### Data set of crystals of two elements with maximum zone-centre phonon frequency without LO shift, mean nearest-neighbour distance and density

Each row holds one of 14 crystals of two elements, together with its maximum zone-centre phonon frequency without LO shift, mean nearest-neighbour distance and density. The values come from CHGNet 0.3.0 calculations run in the chgnet package.

```
crystal               max. phonon at Γ, no LO shift (cm⁻¹)  mean nearest-neighbour distance (Å)  density (g/cm³)
NaHg2 (P6/mmm)                                        51.1                               3.1146             8.87
PrHg2 (P6/mmm)                                        95.1                               3.0764            11.33
MnNi (CsCl type)                                     129.8                               2.5251             7.61
MgSc (CsCl type)                                     137.5                               3.0994             2.51
FePd3 (Cu3Au type)                                   167.4                               2.7443            10.66
MnGa (P4/mmm)                                        185.3                               2.6344             7.63
Mg2Cu (antifluorite)                                 194.4                               2.7012             3.07
FeNi2 (I4/mmm)                                       201.2                               2.4705             8.83
In2S3 (R-3)                                          228.3                               2.6086             4.55
HfSi2 (Fddd)                                         281.4                               2.5396             7.89
ZnO (zinc blende)                                    336.2                               2.0048             5.45
MgO (zinc blende)                                    423.6                               2.0106             2.67
Y2O3 (P-3m1)                                         481.7                               2.2797             5.40
AlB2 (P6/mmm)                                        745.3                               1.9518             3.16
```

On the whole, mean nearest-neighbour distance and maximum zone-centre phonon frequency without LO shift move in opposite directions: where the mean nearest-neighbour distance is larger, the maximum zone-centre phonon frequency without LO shift tends to be lower. One exception is Mg2Cu: its mean nearest-neighbour distance is larger than that of MnNi (2.7012 Å against 2.5251 Å), yet its maximum zone-centre phonon frequency without LO shift is higher, at 194.4 cm⁻¹ against 129.8 cm⁻¹. Likewise, HfSi2 has a larger mean nearest-neighbour distance than FeNi2 (2.5396 Å and 2.4705 Å, respectively), while its maximum zone-centre phonon frequency without LO shift is higher than that of FeNi2 (281.4 cm⁻¹ against 201.2 cm⁻¹). A mean maximum zone-centre phonon frequency without LO shift of 413.8 cm⁻¹ is found for the 3 crystals that contain oxygen, and one of 219.7 cm⁻¹ for all others.